The calculations cover 9 crystals that contain titanium. They were run with r2SCAN in the unnamed plane-wave code. The table collects the resulting density of states near the Fermi level and volume per atom.

```
crystal,DOS within 0.2 eV of the Fermi level (states/eV per atom),volume per atom (Å³)
TiS2 (I4_1/amd),0.101,20.069
TiN (P6_3/mmc),0.487,11.127
TiSi2 (Cmcm),0.245,14.161
Ti4C3N (Pm-3m),0.208,9.945
TiN (R3m),0.186,9.594
TiAl2 (Cmcm),0.670,15.964
Ti3NbSi4 (Pmm2),0.437,15.108
HfTiNbN3 (P3m1),0.372,10.642
TiSi (Pnma),0.277,14.738
```

There is no clear tendency linking the density of states near the Fermi level to the volume per atom here. TiS2 has the largest volume per atom here, 20.069 Å³. TiN (R3m) has the smallest, 9.594 Å³.